### Table of minimum direct gap and lattice parameter a across crystals of space group P-4m2

For 9 crystals of space group P-4m2 we calculated the minimum direct gap and lattice parameter a with SCAN, using GPAW 26.7.0. The results are collected in the table below. The mean atomic mass in the table is not a calculated result. It follows directly from the formula.

```
crystal    minimum direct gap (eV)  mean atomic mass (u)  a (Å)
GaAlSb2                        0.7                    85  4.336
GaAlAs2                        1.4                    62  4.016
AlGa2InP4                      1.8                    51  3.938
GaAlP2                         2.0                    40  3.873
LaNbO4                         2.5                    49  3.608
RbTiCuN2                       1.4                    45  3.577
KTiCuN2                        1.5                    36  3.566
YNbO4                          2.6                    41  3.559
GaAlN2                         3.3                    31  3.154
```

Sorting by minimum direct gap and by lattice parameter a gives broadly opposite orders, since crystals with a larger minimum direct gap tend to have a smaller lattice parameter a. AlGa2InP4 and RbTiCuN2 go against this tendency. The minimum direct gap of AlGa2InP4 (1.8 eV) is larger than that of RbTiCuN2 (1.4 eV), yet its lattice parameter a (3.938 Å) is larger than the lattice parameter a of RbTiCuN2 (3.577 Å). A second exception is GaAlP2, which has a larger minimum direct gap than KTiCuN2 (2.0 eV against 1.5 eV), yet its lattice parameter a is larger than that of KTiCuN2 (3.873 Å against 3.566 Å). The minimum direct gap spans a range from 0.7 eV for GaAlSb2 up to 3.3 eV for GaAlN2. Whether all of these crystals can be made is not something these calculations show, and a few exist only on paper.